Crystals of space group R-3m: minimum optical phonon frequency, maximum zone-centre phonon frequency without LO shift and volume per atom

The minimum optical phonon frequency, maximum zone-centre phonon frequency without LO shift and volume per atom in this table come from LDA calculations in VASP and cover 17 crystals of space group R-3m.

```
crystal   min. optical phonon at Γ (cm⁻¹)  max. phonon at Γ, no LO shift (cm⁻¹)  volume per atom (Å³)
K4CdP2                                 52                                356.27                 33.17
SrCaTe2                                92                                200.61                 32.48
SnSb2Te4                               39                                165.59                 30.80
NaYS2                                 136                                277.83                 21.27
Li2ICl                                 79                                356.27                 20.01
GaP                                    74                                462.15                 19.69
Mg2SeS                                141                                351.62                 18.25
Zn2SeS                                -49                                243.69                 16.60
SrCaO2                                146                                461.88                 14.72
NaBiF4                                 87                                442.71                 14.06
SrHfN2                                105                                618.27                 13.66
KScO2                                 135                                536.25                 13.01
GeC                                   133                                970.72                 12.01
NaPF4                                -319                                459.00                 11.24
SiC                                   193                                921.79                 10.78
ScAlN2                                224                                696.79                  9.54
ScBN2                                -519                                748.89                  8.07
```

- The largest volume per atom in the table belongs to K4CdP2 (33.17 Å³), the smallest to ScBN2 (8.07 Å³).
- Sorting by volume per atom puts the crystals roughly, but not exactly, in order of falling maximum zone-centre phonon frequency without LO shift.
- K4CdP2 does not fit the trend. Compared with Zn2SeS, its volume per atom is larger (33.17 Å³ against 16.60 Å³), while its maximum zone-centre phonon frequency without LO shift is higher (356.27 cm⁻¹ against 243.69 cm⁻¹).
- Of the entries, 3 contain scandium. Their mean volume per atom is 10.21 Å³, while the other crystals come to 19.20 Å³.

I expect the densities here to be slightly high, since LDA usually gives volumes a little below the measured ones. I list imaginary phonon frequencies as negative numbers in the table. Any negative entry therefore means the structure is not stable as given.